Table of bulk modulus, maximum zone-centre phonon frequency without LO shift, band gap and mean nearest-neighbour distance for crystals of space group Pmm2

Calculated values of bulk modulus, maximum zone-centre phonon frequency without LO shift, band gap and mean nearest-neighbour distance for 6 crystals of space group Pmm2 follow. All runs used PBE in the unnamed plane-wave code.

```json
[
  {"crystal": "GaIn5N6", "bulk modulus (GPa)": 127.26, "max. phonon at Γ, no LO shift (cm⁻¹)": 588.44, "band gap (eV)": 0.000, "mean nearest-neighbour distance (Å)": 2.1120},
  {"crystal": "Hf3TiS8", "bulk modulus (GPa)": 15.27, "max. phonon at Γ, no LO shift (cm⁻¹)": 382.10, "band gap (eV)": 0.765, "mean nearest-neighbour distance (Å)": 2.4326},
  {"crystal": "Co5Rh", "bulk modulus (GPa)": 210.92, "max. phonon at Γ, no LO shift (cm⁻¹)": 289.25, "band gap (eV)": 0.000, "mean nearest-neighbour distance (Å)": 2.4907},
  {"crystal": "ZnAg6Si", "bulk modulus (GPa)": 92.02, "max. phonon at Γ, no LO shift (cm⁻¹)": 233.01, "band gap (eV)": 0.000, "mean nearest-neighbour distance (Å)": 2.7838},
  {"crystal": "TaNb3Sb4", "bulk modulus (GPa)": 128.83, "max. phonon at Γ, no LO shift (cm⁻¹)": 229.39, "band gap (eV)": 0.000, "mean nearest-neighbour distance (Å)": 2.8057},
  {"crystal": "In2CuAg4Au", "bulk modulus (GPa)": 88.56, "max. phonon at Γ, no LO shift (cm⁻¹)": 158.28, "band gap (eV)": 0.000, "mean nearest-neighbour distance (Å)": 2.8941}
]
```

Co5Rh has the highest bulk modulus in the table (210.92 GPa), and Hf3TiS8 has the lowest (15.27 GPa). As a rule, a larger band gap goes with a lower bulk modulus in this table.